For 8 crystals of space group C2/c that contain oxygen, volume per atom, maximum atomic spin moment and formation energy were computed using PBE+U in VASP 6.6.1, and the results are collected below. The mean atomic mass is not a calculated result. It follows directly from the formula.

| crystal | mean atomic mass (u) | volume per atom (Å³) | max. spin moment of an atom (μB) | formation energy (eV/atom) |
|---|---|---|---|---|
| Ba2TiVO6 | 46.95 | 13.1 | 1.0 | −3.212 |
| Mg2Ta2Cr2O9 | 43.90 | 11.7 | 3.7 | −2.911 |
| Nb2Mn3O8 | 36.82 | 13.6 | 4.6 | −2.591 |
| VPbP2O8 | 37.34 | 13.6 | 1.0 | −2.557 |
| Li4Fe2O5 | 19.95 | 14.0 | 4.2 | −1.837 |
| Na2FeSe2O8 | 29.83 | 14.4 | 3.8 | −1.558 |
| MnNiAs2O6 | 35.95 | 12.2 | 3.3 | −1.547 |
| CaNi4O7 | 32.24 | 13.2 | 2.0 | −1.202 |

A higher formation energy tends to come with a lower mean atomic mass in this set. Not every pair fits. MnNiAs2O6 has −1.547 eV/atom for the formation energy and Li4Fe2O5 has −1.837 eV/atom, but the mean atomic mass of MnNiAs2O6 (35.95 u) is higher than that of Li4Fe2O5 (19.95 u).